**Computed volume per atom, density and band gap for crystals that contain sodium**

We calculated the volume per atom, density and band gap of 12 crystals that contain sodium with r2SCAN, using GPAW, and collected the results in the table. You can get the mean atomic mass from the formula alone, without any calculation of the crystal.

```
crystal     structure  volume per atom (Å³)  mean atomic mass (u)  density (g/cm³)  band gap (eV)
NaO            P4/mmm                10.379                    19             3.12          0.000
NaSiNO            R3m                16.580                    20             2.03          0.237
NaBS2          Pmc2_1                21.543                    24             1.89          0.676
NaMgP          P6_3mc                24.866                    26             1.74          1.311
Na3LiCl4        Pm-3m                20.849                    27             2.17          6.182
K2NaP          P6_3mc                31.537                    33             1.74          0.640
NaBe2Ge2       P4/nmm                15.434                    37             4.01          0.000
NaInF2           R-3m                14.924                    44             4.89          0.000
NaLiBr2        P4/mmm                23.843                    47             3.30          5.270
NaYAsBr        P4/mmm                25.180                    67             4.40          0.234
NaAuS        P6_3/mmc                20.884                    84             6.68          0.000
NaAu2     cubic Laves                20.515                   139            11.25          0.000
```

Compare the density and band gap columns: a higher density tends to go with a smaller band gap. K2NaP and Na3LiCl4 break the rule: Na3LiCl4 has a higher density (2.17 g/cm³ against 1.74 g/cm³) and still a larger band gap (6.182 eV against 0.640 eV). Likewise, NaLiBr2 has a higher density than NaSiNO (3.30 g/cm³ and 2.03 g/cm³), while its band gap is larger (5.270 eV and 0.237 eV).